I ran PBEsol calculations in Quantum ESPRESSO 7.5 for 6 crystals that contain strontium, and the table collects the resulting band gap and Poisson's ratio.

| crystal | band gap (eV) | Poisson's ratio |
|---|---|---|
| SrCaO2 (P4/mmm) | 3.2 | 0.2313 |
| SrCa2AsBr3 (P4/mmm) | 1.2 | 0.2388 |
| SrB6 (Pm-3m) | 0.0 | 0.2047 |
| RbSr2AsI2 (P-6m2) | 0.8 | 0.2633 |
| Sr3PbTe4 (Pm-3m) | 1.3 | 0.2611 |
| SrCa3O4 (Pm-3m) | 3.3 | 0.2260 |

The largest band gap in the table belongs to SrCa3O4, at 3.3 eV, and the smallest to SrB6, at 0.0 eV. I looked for a link between the Poisson's ratio and the band gap in these crystals and did not find a clear one. If I separate the 3 crystals that contain calcium from the others, their mean band gap comes to 2.6 eV, compared with 0.7 eV.